### Volume per atom, density and minimum direct gap of crystals of space group R3m that contain nitrogen

What follows is a table of volume per atom, density and minimum direct gap for 9 crystals of space group R3m that contain nitrogen, computed with PBEsol in Quantum ESPRESSO 7.5.

| crystal | volume per atom (Å³) | density (g/cm³) | minimum direct gap (eV) |
|---|---|---|---|
| KCNO | 19.7 | 1.7 | 4.700 |
| NaCNO | 14.3 | 1.9 | 4.573 |
| LiCNO | 10.7 | 1.9 | 4.846 |
| AlB4N5 | 6.7 | 3.5 | 3.793 |
| Al3Ga2N5 | 10.9 | 4.4 | 2.804 |
| BaSrIN | 28.3 | 5.4 | 1.511 |
| Ga5B2N7 | 9.8 | 5.7 | 2.465 |
| YAl2InN4 | 10.9 | 6.0 | 1.822 |
| AlGaIn2N4 | 13.1 | 6.1 | 0.302 |

Crystals with a larger minimum direct gap mostly have a lower density, though not in every case. An exception shows up with LiCNO, whose minimum direct gap of 4.846 eV is larger than that of KCNO (4.700 eV). Its density, 1.9 g/cm³, is nonetheless higher than the 1.7 g/cm³ of KCNO. Splitting the table, the 3 crystals that contain oxygen average 4.706 eV in minimum direct gap, and the others 2.116 eV.